For 17 crystals of space group I4/mmm, I calculated the maximum zone-centre phonon frequency without LO shift and bulk modulus with MACE-MPA-0 as implemented in MACE. The results are collected in the following table.

| crystal | max. phonon at Γ, no LO shift (cm⁻¹) | bulk modulus (GPa) |
|---|---|---|
| Hf2Mo3N5 | 580.3 | 292.89 |
| Mg4MnO5 | 516.4 | 137.52 |
| TiNb2N3 | 511.2 | 284.76 |
| YSc2GaN4 | 504.6 | 176.10 |
| Mn3Cd2O5 | 432.5 | 152.61 |
| TaW3Si8 | 408.6 | 288.26 |
| Ni2PdSi6 | 321.3 | 148.23 |
| HfGa2Co2 | 292.0 | 156.21 |
| V7Ru | 279.1 | 215.13 |
| Fe5Cu3 | 264.4 | 157.39 |
| Co4Ni3 | 251.4 | 214.80 |
| Fe2Ni3Pt2 | 250.8 | 194.99 |
| Fe2Co3Pt2 | 248.3 | 195.32 |
| MnCo5Pd2 | 227.5 | 164.48 |
| Fe2Au3 | 193.7 | 141.68 |
| Sn3Te2S | 166.5 | 41.21 |
| AgW4 | 159.3 | 221.67 |

Hf2Mo3N5 has the highest bulk modulus in the table, at 292.89 GPa, while the lowest bulk modulus, 41.21 GPa, belongs to Sn3Te2S. Within this set, the bulk modulus and the maximum zone-centre phonon frequency without LO shift vary without any evident connection.